Electron affinity, band gap and ionisation energy for a set of films with (001) faces

Here you will find 11 films with (001) faces with their electron affinity, band gap and ionisation energy, each value calculated using HSE03 as implemented in VASP. The crystal structures were relaxed beforehand with PBEsol, a different method from the one used for the values here.

```
crystal	crystal structure	film	electron affinity (eV)	band gap (eV)	ionisation energy (eV)
ZrHfO4(001)	P2_1/c	10.7 Å	2.603	4.9	7.45
KI(001)	–	8 Å, K at the surface	1.772	4.5	6.27
HfO2(001)	rutile	8.0 Å	1.845	4.3	6.14
TlI(001)	–	8 Å, Tl at the surface	2.568	3.7	6.25
ThS2(001)	Pnma	8.6 Å	3.485	3.7	7.15
MnF2(001)	rutile	9.9 Å	2.437	3.3	5.78
AgCl(001)	rock salt	5.4 Å	3.913	2.6	6.49
PbSe(001)	rock salt	9.2 Å	3.539	1.1	4.62
YN(001)	–	7 Å, Y at the surface	2.557	1.1	3.62
YSc2N3(001)	–	7 Å, Sc at the surface	3.578	0.7	4.25
Gd2YN3(001)	–	7 Å, Gd at the surface	2.567	0.3	2.90
```

At 7.45 eV, ZrHfO4(001) tops the table in ionisation energy, while Gd2YN3(001) sits at the bottom with 2.90 eV. There is a general tendency for a higher ionisation energy to go with a larger band gap. Do not expect it to hold for every pair. There are exceptions, AgCl(001) among them. Its ionisation energy (6.49 eV) is higher than that of HfO2(001) (6.14 eV), while its band gap (2.6 eV) is smaller than that of HfO2(001) (4.3 eV). ThS2(001) is another exception. Its ionisation energy is higher than that of KI(001) (7.15 eV against 6.27 eV), yet its band gap, at 3.7 eV, is smaller than the 4.5 eV of KI(001). A mean ionisation energy of 3.59 eV is found for the 3 crystals that contain yttrium, against 6.27 eV for the remaining ones.